The entries in the table are the minimum direct gap, maximum zone-centre phonon frequency without LO shift and isotopically pure lattice thermal conductivity at 300 K of 8 crystals of three elements, computed with PBEsol in the unnamed code.

```
crystal           minimum direct gap (eV)  max. phonon at Γ, no LO shift (cm⁻¹)  lattice thermal conductivity at 300 K, single isotopes (W/(m K))
Ga3In2N5 (I-4m2)                      0.5                                 650.4                                                             81.52
AlGa3P4 (Amm2)                        1.5                                 437.2                                                             51.01
HfSn3O8 (C2/m)                        1.9                                 745.0                                                             23.46
MgZn5S6 (Pmm2)                        2.2                                 370.6                                                             20.56
NbGaO4 (C2/m)                         3.8                                 903.9                                                              8.57
ScTaO4 (P2/c)                         4.1                                 816.3                                                              8.43
CdZnS2 (P3m1)                         1.2                                 334.9                                                              7.40
YTaO4 (C2/c)                          4.2                                 804.9                                                              5.60
```

The minimum direct gap ranges from 0.5 eV for Ga3In2N5 to 4.2 eV for YTaO4. There is a general tendency in the table for the maximum zone-centre phonon frequency without LO shift to be higher when the minimum direct gap is larger.

MgZn5S6 and Ga3In2N5 go against this trend. MgZn5S6 has the larger minimum direct gap of the two (2.2 eV against 0.5 eV), yet its maximum zone-centre phonon frequency without LO shift, 370.6 cm⁻¹, is lower than that of Ga3In2N5, 650.4 cm⁻¹. A further exception is found for YTaO4 and NbGaO4. The minimum direct gap of YTaO4 is larger (4.2 eV against 3.8 eV), yet its maximum zone-centre phonon frequency without LO shift is lower (804.9 cm⁻¹ against 903.9 cm⁻¹). The mean minimum direct gap is 3.5 eV for the 4 crystals that contain oxygen and 1.4 eV for all other crystals in the table.